## Band gaps of crystals with the fluorite structure

For 6 crystals with the fluorite structure I calculated the band gaps with B3LYP in VASP 6.6.1. The results are in the table that follows. The geometries come from an earlier relaxation with PBEsol. The mean atomic mass in the table is not a calculated result. It follows directly from the chemical formula.

```
crystal,band gap (eV),mean atomic mass (u)
SiO2,3.9,20.0
CaF2,9.8,26.0
TiO2,2.9,26.6
SrF2,9.3,41.9
BaF2,9.1,58.4
HfO2,5.8,70.2
```

Knowing the band gap of a crystal in this set tells me little about its mean atomic mass.